### Crystals that contain barium: minimum direct gaps

The minimum direct gaps given here for 13 crystals that contain barium come from HSE06@PBE calculations in GPAW 26.7.0. All calculations use structures relaxed earlier with LDA. Mean atomic mass is derived from composition and is not a calculated result.

| crystal | minimum direct gap (eV) | mean atomic mass (u) |
|---|---|---|
| BaTe (rock salt) | 2.533 | 132 |
| Ba2PCl (R-3m) | 1.698 | 85 |
| Ba2TaBiO6 (I4/m) | 3.810 | 76 |
| Ba2TaBiO6 (Fm-3m) | 3.746 | 76 |
| BaCdPF (P4/nmm) | 1.868 | 75 |
| BaSrO2 (R-3m) | 4.003 | 64 |
| BaClF (P4/nmm) | 6.782 | 64 |
| BaZr2PbO6 (Cm) | 5.379 | 62 |
| Ba4Zr3PbO12 (Im-3m) | 4.333 | 61 |
| Ba4Zr3HfO12 (Im-3m) | 5.231 | 60 |
| BaSrZr2O6 (Amm2) | 5.501 | 50 |
| BaCaZr2O6 (Pm) | 5.439 | 46 |
| BaCaZr2O6 (Amm2) | 5.647 | 46 |

BaClF has the largest minimum direct gap in the table (6.782 eV), Ba2PCl the smallest minimum direct gap (1.698 eV). Where the minimum direct gap is larger, the mean atomic mass is mostly lower. BaClF and Ba4Zr3HfO12 run against the tendency. BaClF has the larger minimum direct gap, 6.782 eV against 5.231 eV, yet the higher mean atomic mass, 64 u against 60 u. The 6 crystals that contain zirconium have a mean minimum direct gap of 5.255 eV, the others one of 3.491 eV.